### Crystals of space group R3m: birefringence, mean nearest-neighbour distance, static permittivity and effective hole mass

Calculations with r2SCAN in the unnamed plane-wave code provide the birefringence, mean nearest-neighbour distance, static permittivity and effective hole mass of the 6 crystals of space group R3m shown in the table below.

```
crystal,"birefringence, extraordinary less ordinary index",mean nearest-neighbour distance (Å),static relative permittivity,hole mass (mₑ)
Al3In2AsP4,0.036,2.4078,10.74,0.289
Al3Ga2AsP4,-0.004,2.3754,10.48,0.330
ZnBeS2,0.029,2.1631,8.01,0.492
Mg4CdSe2S3,-0.002,2.4809,6.99,0.681
KBrO3,-0.133,1.9070,6.26,1.455
VGa3O7,-0.002,1.7945,9.93,2.025
```

Within this set, the largest effective hole mass belongs to VGa3O7 (2.025 mₑ), while the smallest effective hole mass is found for Al3In2AsP4 (0.289 mₑ). Crystals with a higher static permittivity tend, on the whole, to have a smaller effective hole mass. One departure concerns VGa3O7 and Mg4CdSe2S3. With a static permittivity of 9.93, VGa3O7 exceeds Mg4CdSe2S3 (6.99), while its effective hole mass, at 2.025 mₑ, is larger than that of Mg4CdSe2S3, at 0.681 mₑ.